We calculated the mean nearest-neighbour distance and net spin moment per atom of 12 films that contain cobalt with PBEsol, using VASP, and collected the results in the table below.

```
crystal          crystal structure                     film  mean nearest-neighbour distance (Å)  net moment per atom (μB)
FeCoPt(11-20)                 P3m1                    5.3 Å                                2.379                       1.7
Co2Cu3(001)                   Immm                   12.6 Å                                2.431                       0.6
Co3Pd2(001)                   C2/m                   12.3 Å                                2.459                       1.2
FeCo(010)                        –  12 Å, Fe at the surface                                2.390                       2.2
CoNiPd(11-20)                 P3m1                    6.5 Å                                2.394                       1.0
CoCuAg2(100)                  Ama2                    8.6 Å                                2.505                       0.4
CoRh(001)                     P2/m                   12.6 Å                                2.493                       1.1
FeCo2Pd2(001)                 C2/m                   10.4 Å                                2.414                       1.4
CoNi4(100)                    C2/m                   10.6 Å                                2.402                       0.9
FeCo3Pd2(11-20)                  –   8 Å, Fe at the surface                                2.389                       1.5
InFeCo2(110)               Heusler                    4.2 Å                                2.401                       1.4
Mn2CoNi(110)                P4/mmm                    4.0 Å                                2.372                       2.1
```

Looking at the mean nearest-neighbour distance, CoCuAg2(100) comes out on top with 2.505 Å, and Mn2CoNi(110) comes last with 2.372 Å. There is a tendency for a larger mean nearest-neighbour distance to come with a smaller net spin moment per atom, with some exceptions. The trend does not hold for Co3Pd2(001) and CoNi4(100). The mean nearest-neighbour distance is 2.459 Å for Co3Pd2(001) and 2.402 Å for CoNi4(100), while the net spin moment per atom is 1.2 μB for Co3Pd2(001), which is larger than the 0.9 μB of CoNi4(100). Likewise, FeCo2Pd2(001) has a larger mean nearest-neighbour distance than CoNiPd(11-20) (2.414 Å vs. 2.394 Å) but a net spin moment per atom that is larger (1.4 μB vs. 1.0 μB). For FeCo(010) the mean nearest-neighbour distance is 2.390 Å and for CoNiPd(11-20) it is 2.394 Å, which is nearly the same. The net spin moments per atom differ clearly, though, at 2.2 μB and 1.0 μB.